Crystals of three elements and their calculated density of states near the Fermi level, density and mean nearest-neighbour distance

The table gives the density of states near the Fermi level, density and mean nearest-neighbour distance calculated for 16 crystals of three elements. The calculations were performed with CP2K at the PBE level. The mean atomic mass was obtained from the formula and not from the calculations.

```
crystal	mean atomic mass (u)	DOS within 0.2 eV of the Fermi level (states/eV per atom)	density (g/cm³)	mean nearest-neighbour distance (Å)
VMoN2 (P4/mmm)	43.7	0.870	7.56	2.12
Ti2Si3Ge (Amm2)	42.1	0.844	4.71	2.67
NbGaNi2 (P4/mmm)	70.0	0.728	8.67	2.56
LaPt2Si (R-3m)	139.3	0.461	11.15	2.69
HfTaSi4 (Amm2)	78.6	0.449	8.31	2.55
Nb3CN2 (R32)	53.1	0.449	7.93	2.24
CuAg3Sn2 (Immm)	104.1	0.364	8.44	2.82
CuAuSn2 (P-6m2)	124.5	0.362	9.40	2.70
Al3Cu2Pt (Fmm2)	67.2	0.358	7.68	2.47
Ti5C2N3 (I4/mmm)	30.5	0.349	5.18	2.13
TiGa6W (C2/m)	81.3	0.286	8.62	2.68
Al3Ni2Cu (Cmmm)	43.6	0.278	5.80	2.51
YCuAs2 (P4/nmm)	75.6	0.265	6.59	2.70
TiPt6Si2 (P-6)	141.6	0.234	15.36	2.52
GeSnPb4 (P3m1)	170.0	0.232	7.15	2.90
FeWB8 (C2/m)	32.6	0.111	6.79	1.81
```

In most cases, the density is higher where the mean atomic mass is higher. This tendency does not hold for GeSnPb4 and NbGaNi2. Although GeSnPb4 has the higher mean atomic mass of the two (170.0 u against 70.0 u), its density, 7.15 g/cm³, is lower than that of NbGaNi2, 8.67 g/cm³. Despite its heavier atoms, GeSnPb4 is less dense than NbGaNi2 because its atoms take up more room, with a volume per atom of 39.476 Å³ against 13.404 Å³. As the density is the mean atomic mass divided by the volume per atom, this fully accounts for the result. When the crystals are grouped, the 3 that contain platinum show a mean density of 11.40 g/cm³, while the remainder show 7.32 g/cm³. Among the crystals considered, TiPt6Si2 has the highest density, at 15.36 g/cm³, while the lowest density, 4.71 g/cm³, is obtained for Ti2Si3Ge. As is common for PBE, the calculated volumes tend to be slightly too large and the densities slightly too low.